## Calculated minimum direct gap, surface energy and mean nearest-neighbour distance for films with (110) faces

Using CP2K 2026.2 with optB88-vdW, I calculated the minimum direct gap, surface energy and mean nearest-neighbour distance of 7 films with (110) faces, as listed below.

```
crystal       crystal structure    film  minimum direct gap (eV)  surface energy (J/m²)  mean nearest-neighbour distance (Å)
PtI2(110)                P2_1/c  10.3 Å                    0.479                  0.340                                 2.66
SnS2(110)                  Pa-3   4.5 Å                    1.626                  0.071                                 2.34
YIrC2(110)                 Amm2   8.5 Å                    0.357                  1.517                                 1.81
ZnSnAs2(110)              I-42d   6.2 Å                    0.512                  0.705                                 2.55
Ta2O5(110)                 Cmmm   3.7 Å                    2.921                  0.796                                 1.88
CdO(110)            zinc blende   5.5 Å                    0.773                  0.955                                 2.14
SnS(110)                   Pnma   7.6 Å                    1.219                  0.512                                 2.61
```

The smallest mean nearest-neighbour distance belonged to YIrC2(110) (1.81 Å) and the largest mean nearest-neighbour distance to PtI2(110) (2.66 Å). The surface energy and the mean nearest-neighbour distance tended to move in opposite directions: where the surface energy was higher, the mean nearest-neighbour distance was mostly smaller. SnS(110) and SnS2(110) did not fit this. The surface energy of SnS(110) was higher (0.512 J/m² against 0.071 J/m²), but its mean nearest-neighbour distance was larger, 2.61 Å against 2.34 Å.